Volume per atom, net spin moment per atom, degree of spin polarisation near the Fermi level and Fermi velocity of crystals of space group Pmmm

We calculated the volume per atom, net spin moment per atom, degree of spin polarisation near the Fermi level and Fermi velocity of 7 crystals of space group Pmmm with PBE, using SIESTA. The results are shown in the table below.

| crystal | volume per atom (Å³) | net moment per atom (μB) | degree of spin polarisation (%) | mean Fermi velocity (×10⁵ m/s) |
|---|---|---|---|---|
| FeNiPdRh | 13.3 | 1.2 | 23.8 | 3.6 |
| FePd2Pt | 14.8 | 1.0 | 40.6 | 3.3 |
| CoNiCuPt | 12.6 | 0.7 | 72.9 | 2.3 |
| CoCu3 | 11.7 | 0.4 | 65.1 | 3.0 |
| CoIr3 | 13.7 | 0.4 | 7.2 | 4.0 |
| NiPtRhRu | 13.7 | 0.3 | 9.6 | 2.8 |
| NbCoNiIr | 13.2 | 0.1 | 45.9 | 2.9 |

The volume per atom spans a range from 11.7 Å³ for CoCu3 up to 14.8 Å³ for FePd2Pt. These are the smallest and largest values in the table. In this table, a higher degree of spin polarisation near the Fermi level mostly comes with a smaller volume per atom. We should read this as a tendency, since not every pair of crystals follows it. FePd2Pt does not follow this pattern. Its degree of spin polarisation near the Fermi level of 40.6 % is higher than the 7.2 % of CoIr3, yet its volume per atom, 14.8 Å³, is larger than that of CoIr3 (13.7 Å³). We can split the table into two groups. The 4 crystals that contain cobalt have an average volume per atom of 12.8 Å³, and the other crystals average 13.9 Å³.

With PBE, calculated volumes are usually a little larger than measured ones. The densities are therefore slightly too low.